# Calculated outward shift of the neighbours and defect formation energy for a set of point defects in crystals that contain phosphorus

Below are 9 point defects in crystals that contain phosphorus with their outward shift of the neighbours and defect formation energy. The values were calculated with PET-MAD-S 1.6, using UPET 0.3.1.

| crystal | crystal structure | defect | mean outward shift of neighbours (Å) | defect formation energy (eV) |
|---|---|---|---|---|
| AlInSbP | R3m | Sb-on-P antisite, cell of 28 atoms | 0.29 | 0.75 |
| Ga5PN4 | R3m | Ga vacancy (site 2 of 5), cell of 29 atoms | 0.26 | 6.91 |
| Rh2P | antifluorite | Rh-on-P antisite, cell of 24 atoms | 0.10 | 2.57 |
| ScRuP | P-62m | Sc-on-Ru antisite, cell of 27 atoms | 0.07 | 0.51 |
| Ga5AsP4 | Cm | As-on-P antisite (site 3 of 4), cell of 30 atoms | 0.06 | 0.20 |
| Nb2AsP | Cc | P vacancy (site 1 of 2), cell of 31 atoms | 0.00 | 4.33 |
| In6As5P | P3m1 | P-on-As antisite (site 2 of 5), cell of 36 atoms | -0.06 | 0.02 |
| SrSnP | P4/nmm | P vacancy, cell of 23 atoms | -0.14 | 1.33 |
| AlB2As2P | P3m1 | B-on-P antisite (site 1 of 2), cell of 48 atoms | -0.17 | 3.35 |

The defect formation energy ranges from 0.02 eV for the P-on-As antisite in In6As5P to 6.91 eV for the Ga vacancy in Ga5PN4. Sorting by defect formation energy does not sort the outward shift of the neighbours in any recognizable way. Each defect is neutral, and its energy is taken relative to the pure elements with which atoms are exchanged.